Crystals of space group P2_1: calculated longitudinal speed of sound and band gap

The following table summarises calculated longitudinal speed of sound and band gap for 12 crystals of space group P2_1, obtained with r2SCAN in the unnamed code. Unlike the other columns, the mean atomic mass does not come from the calculations. It is fixed by the formula of each crystal.

```
crystal   longitudinal speed of sound (km/s)  band gap (eV)  mean atomic mass (u)
GeSn                                    3.93            0.3                 95.67
HfSiN2O                                 5.22            4.2                 50.12
ZrSiN2O                                 6.13            3.7                 32.66
Co2SiGe                                 6.59            0.0                 54.65
Zr2TeSO2                                5.52            1.9                 62.35
Ru2SiGe                                 6.04            0.2                 75.71
NiRuSi2                                 7.06            0.0                 53.98
SiSn                                    4.66            0.4                 73.40
Mn2SiGe                                 6.14            0.0                 52.65
YNbO4                                   6.59            3.2                 40.97
Re2SiGe                                 5.12            0.0                118.28
SiGeN2O                                 7.51            4.5                 28.95
```

Sorting the crystals by mean atomic mass reveals a general tendency for the longitudinal speed of sound to be lower where the mean atomic mass is higher. A counterexample is provided by NiRuSi2, whose mean atomic mass of 53.98 u is higher than the 32.66 u of ZrSiN2O, while its longitudinal speed of sound of 7.06 km/s is higher than that of ZrSiN2O, which is 6.13 km/s. Co2SiGe and HfSiN2O also go against the tendency. Although the mean atomic mass of Co2SiGe is higher (54.65 u compared with 50.12 u for HfSiN2O), its longitudinal speed of sound of 6.59 km/s is higher than the 5.22 km/s found for HfSiN2O.